The following table presents the band gap and mean nearest-neighbour distance of 17 crystals of space group Pm, as calculated with LDA using CP2K. The mean atomic mass given in the table is not a result of the calculations. It follows directly from the chemical formula.

| crystal | band gap (eV) | mean atomic mass (u) | mean nearest-neighbour distance (Å) |
|---|---|---|---|
| Sc2GaBN4 | 1.75 | 28 | 1.7795 |
| B2AsP | 1.09 | 32 | 1.9701 |
| Ge2SiN4 | 3.54 | 33 | 1.7666 |
| Zr3Si3N8 | 1.85 | 34 | 1.8113 |
| ZrTiS6 | 0.38 | 41 | 2.2788 |
| AlGa2InPN3 | 0.00 | 44 | 2.0025 |
| Al3GaAs2P2 | 1.29 | 45 | 2.3695 |
| AlGa3SbPN2 | 0.00 | 52 | 2.0549 |
| Si2GeSnPbC3 | 0.00 | 61 | 2.0077 |
| Fe3NiAs4 | 0.00 | 66 | 2.2780 |
| In3Ni4Si3 | 0.00 | 66 | 2.3875 |
| Al2In2SbAsP2 | 0.42 | 68 | 2.4595 |
| LaIn4Bi3O12 | 2.69 | 71 | 2.1751 |
| Al5InSb5As | 0.79 | 78 | 2.5845 |
| AlGa2InSb3P | 0.00 | 85 | 2.5196 |
| Bi2Sb6Te6SeS5 | 0.41 | 108 | 2.8631 |
| ZnHg3Te2Se2 | 0.00 | 135 | 2.6041 |

Of all the entries, Bi2Sb6Te6SeS5 shows the largest mean nearest-neighbour distance (2.8631 Å), while Ge2SiN4 shows the smallest mean nearest-neighbour distance (1.7666 Å). In general, the mean nearest-neighbour distance tends to be larger where the mean atomic mass is higher. One deviation concerns Si2GeSnPbC3 and ZrTiS6. The mean atomic mass is higher for Si2GeSnPbC3, at 61 u against 41 u, but the mean nearest-neighbour distance of Si2GeSnPbC3, 2.0077 Å, is smaller than that of ZrTiS6, 2.2788 Å.